For 6 crystals of space group P31m that contain arsenic, the Debye temperature and lattice parameter a were calculated in VASP at the r2SCAN level and are listed in the table.

```
crystal   elastic Debye temperature (K)   a (Å)
GaIn5As6                            260  7.3725
Ga6As5N                             375  6.6800
Al6As5N                             444  6.6578
In6AsN5                             348  6.3543
Ga6AsN5                             552  5.7555
Al6AsN5                             786  5.6340
```

At the two ends of the lattice parameter a range are GaIn5As6, with 7.3725 Å, and Al6AsN5, with 5.6340 Å. The Debye temperature mostly runs against the lattice parameter a. A crystal whose lattice parameter a is larger usually has a lower Debye temperature. The tendency does not hold for Ga6As5N and In6AsN5. With a lattice parameter a of 6.6800 Å against 6.3543 Å, Ga6As5N still has a Debye temperature of 375 K, which is higher than the 348 K of In6AsN5.